### Crystals of three elements and their mean nearest-neighbour distance and density

We report the mean nearest-neighbour distance and density of 7 crystals of three elements. The values were obtained from PET-OMat-S calculations in UPET 0.3.1. The mean atomic mass in the table is not a result of the calculations. It follows directly from the chemical formula.

```
crystal         structure  mean nearest-neighbour distance (Å)  density (g/cm³)  mean atomic mass (u)
TiZnO3   cubic perovskite                                 2.08            4.705                    32
WSeO6              P6/mmm                                 1.87            5.191                    45
VAlCo2            Heusler                                 2.49            6.832                    49
ZnAlGa               R-3m                                 2.60            4.859                    54
TaMoO4               Cmmm                                 2.02            7.588                    57
AlIn2P3             P-3m1                                 2.66            4.969                    58
Cd5TeS4             I-4m2                                 2.61            4.849                    82
```

- Crystals with a higher mean atomic mass tend to have a larger mean nearest-neighbour distance as well.
- TaMoO4 and VAlCo2 run against this tendency. TaMoO4 has the higher mean atomic mass of the two (57 u against 49 u), yet its mean nearest-neighbour distance is smaller (2.02 Å against 2.49 Å).
- Across the table, the mean nearest-neighbour distance spans from 1.87 Å for WSeO6 up to 2.66 Å for AlIn2P3.